Below are calculated values of longitudinal speed of sound, Young's modulus and transverse speed of sound for 12 crystals of four elements. All calculations used SevenNet-l3i5 in SevenNet.

```
crystal	structure	longitudinal speed of sound (km/s)	Young's modulus (GPa)	transverse speed of sound (km/s)
Sc2AsPO8	I-4m2	7.81	178	4.2
Zr2HfTiN4	Pmm2	7.08	326	3.9
LiAlSn2O6	R3	6.63	196	3.7
MgZn3Cd2O6	Cm	5.30	82	2.3
Ga7SbAs2P4	Cm	4.86	86	2.7
Al3SbAs2O12	C2	4.07	50	2.5
Ca2Ir2S5O	Amm2	3.97	47	1.7
InCuAgPt	Pmmm	3.67	76	1.5
Sr4InAuN2	Amm2	3.41	49	1.8
ZnHgTeSe	Pmm2	3.07	40	1.5
CuAgAu2Sn4	P2/m	3.05	45	1.3
ScGa2InSe6	P-3m1	2.71	25	1.4
```

Sorting by Young's modulus shows a tendency: a higher Young's modulus is usually paired with a higher longitudinal speed of sound. Compare Zr2HfTiN4 and Sc2AsPO8. The Young's modulus is 326 GPa for Zr2HfTiN4 and 178 GPa for Sc2AsPO8, and the longitudinal speed of sound is 7.08 km/s for Zr2HfTiN4 and 7.81 km/s for Sc2AsPO8. The crystal with the higher Young's modulus thus has the lower longitudinal speed of sound, against the tendency. Of all entries, Zr2HfTiN4 has the highest Young's modulus (326 GPa). The lowest belongs to ScGa2InSe6 (25 GPa).